Table of effective hole mass, density and minimum direct gap: crystals of space group Pm

Listed below are 10 crystals of space group Pm with their effective hole mass, density and minimum direct gap. All values were calculated with PBEsol, using VASP.

```
crystal      hole mass (mₑ)  density (g/cm³)  minimum direct gap (eV)
Ga3In2B3N8             0.55              6.0                      0.4
GaAlSb2                0.08              4.9                      0.4
Y2AlBN4                1.52              5.1                      0.6
Al3Ga2InSb6            0.10              4.9                      0.6
MgCd5Se3S3             0.27              4.9                      0.9
K2S3N2O3               3.82              2.0                      1.2
Al3InAs2P2             0.25              3.7                      1.4
MgZnSn2O4              0.64              5.6                      1.6
Ga4SeS3                0.53              4.1                      1.9
BaTi2PbO6              0.60              7.1                      2.0
```

In this set, the density does not follow the effective hole mass in any clear way. Of the crystals listed, BaTi2PbO6 has the highest density (7.1 g/cm³). The lowest belongs to K2S3N2O3 (2.0 g/cm³). A calculated crystal is not necessarily one that can be made, and some of those here exist only on paper.